Lanthanum interstitials: calculated defect formation energy and density of states near the Fermi level

Listed below are 6 lanthanum interstitials together with their defect formation energy and density of states near the Fermi level. These values were obtained from calculations with PBE performed in VASP 6.6.1.

| crystal | crystal structure | defect | defect formation energy (eV) | DOS within 0.4 eV of the Fermi level (states/eV per atom) |
|---|---|---|---|---|
| La6MgIn | Cm | La interstitial, cell of 25 atoms | 1.339 | 1.32 |
| La5Bi3 | P6_3/mcm | La interstitial, cell of 33 atoms | 1.668 | 1.05 |
| La4Sb3 | I-43d | La interstitial, cell of 29 atoms | 2.442 | 0.94 |
| LaNiSi | I4_1md | La interstitial, cell of 31 atoms | 2.560 | 0.75 |
| LaPd2As2 | I4/mmm | La interstitial, cell of 26 atoms | 2.697 | 0.38 |
| LaSe | rock salt | La interstitial, cell of 33 atoms | 5.000 | 0.63 |

On the whole, the density of states near the Fermi level decreased as the defect formation energy increased, so that crystals with a higher defect formation energy mostly had a lower density of states near the Fermi level. This did not hold for the La interstitial in LaSe and the La interstitial in LaPd2As2. The defect formation energy of the La interstitial in LaSe, 5.000 eV, exceeded that of the La interstitial in LaPd2As2, 2.697 eV, but the density of states near the Fermi level of the La interstitial in LaSe was higher, at 0.63 states/eV per atom against 0.38 states/eV per atom. Of the crystals in the table, the La interstitial in LaSe had the highest defect formation energy, at 5.000 eV, and the La interstitial in La6MgIn the lowest, at 1.339 eV. Defect energies were computed for the neutral state, taking the pure elements as the reference for atoms added or removed.